This table gathers formation energy and density for 9 crystals that contain tellurium. All of them came from PBEsol calculations run in VASP 6.6.1.

| crystal | structure | formation energy (eV/atom) | density (g/cm³) |
|---|---|---|---|
| K2YTe2F | Cmmm | -1.656 | 4.01 |
| CaLi3GaTe4 | P-43m | -0.718 | 4.06 |
| Na2Nb3TeS6 | P-62m | -1.168 | 4.40 |
| Ge5Te2S3 | R-3m | -0.168 | 5.51 |
| MgPdTe4 | P2_1/c | -0.386 | 6.73 |
| Pb2TeSe5 | C2/c | -0.153 | 6.92 |
| SrTaTe3 | P6_3/mmc | -0.676 | 7.19 |
| SnBi2Te4 | I-4m2 | -0.127 | 7.27 |
| Al2Pt8Te | P4/mmm | -0.533 | 16.55 |

The highest density belonged to Al2Pt8Te (16.55 g/cm³), the lowest to K2YTe2F (4.01 g/cm³). Where the formation energy was higher, the density was usually higher too. A counterexample came from Ge5Te2S3 and SrTaTe3: with -0.168 eV/atom the formation energy of Ge5Te2S3 was higher than the -0.676 eV/atom of SrTaTe3, but its density of 5.51 g/cm³ was lower than 7.19 g/cm³. A similar departure appeared when Pb2TeSe5 was set beside Al2Pt8Te. Although the formation energy of Pb2TeSe5 was higher, at -0.153 eV/atom to -0.533 eV/atom, its density was lower, at 6.92 g/cm³ against 16.55 g/cm³.